### Crystals that contain platinum, formation energy, volume per atom and density

Below are formation energy, volume per atom and density for 9 crystals that contain platinum. The values were computed with PBE, using VASP. Unlike the other values, the mean atomic mass is not computed. It is derived from the formula.

| crystal | structure | formation energy (eV/atom) | volume per atom (Å³) | mean atomic mass (u) | density (g/cm³) |
|---|---|---|---|---|---|
| PdPtGe | P-62m | -0.4768 | 15.7 | 124.7 | 13.176 |
| Ni3PtGe4 | Pm | -0.3457 | 14.6 | 82.7 | 9.432 |
| NiPt7Si8 | Pm | -0.6468 | 15.0 | 103.1 | 11.416 |
| Cs2PtI3Cl3 | R3m | -1.1143 | 40.2 | 105.3 | 4.348 |
| V6PdPt | P4/mmm | -0.1733 | 13.9 | 75.9 | 9.061 |
| PdPt3Bi8 | R-3 | -0.2231 | 26.6 | 197.0 | 12.300 |
| Al12Cu3Pt | Im-3m | -0.1552 | 15.2 | 44.3 | 4.858 |
| CoNi2PtSi8 | Cm | -0.4106 | 13.9 | 49.7 | 5.924 |
| Au5Pt3 | P4mm | 0.0288 | 17.0 | 196.3 | 19.167 |

As a tendency, mean atomic mass is higher in crystals whose volume per atom is larger. The tendency does not hold for Cs2PtI3Cl3 and Au5Pt3. Although the volume per atom of Cs2PtI3Cl3 (40.2 Å³) is larger than that of Au5Pt3 (17.0 Å³), its mean atomic mass (105.3 u) is lower than that of Au5Pt3 (196.3 u). A further exception is Al12Cu3Pt. Its volume per atom of 15.2 Å³ is larger than that of Ni3PtGe4 (14.6 Å³), but its mean atomic mass of 44.3 u is lower than the 82.7 u of Ni3PtGe4.